### Values of minimum direct gap and effective electron mass in a set of crystals that contain oxygen

All entries in the table come from AM05 calculations in Quantum ESPRESSO and give the minimum direct gap and effective electron mass of 8 crystals that contain oxygen. The structures had been relaxed with PBE before these calculations.

\begin{tabular}{lrr}
\hline
crystal & minimum direct gap (eV) & electron mass (mₑ) \\
\hline
ZnO (rock salt) & 1.9 & 0.2 \\
ScIn3O6 (P-3m1) & 1.2 & 0.2 \\
In2Si2O7 (C2/m) & 2.6 & 0.3 \\
Na2Si2O5 (P4/mmm) & 2.6 & 0.4 \\
LaLu2SbO6 (R32) & 1.0 & 0.6 \\
Li2NbBiO6 (R-3) & 1.5 & 0.8 \\
Sc2AlBiO6 (R32) & 1.7 & 0.9 \\
Mg2TiGeO6 (R3) & 3.2 & 1.3 \\
\hline
\end{tabular}

The table shows no clear relation between minimum direct gap and effective electron mass.

Calculations of this kind do not show whether all of these crystals can be made. Some of them exist only on paper.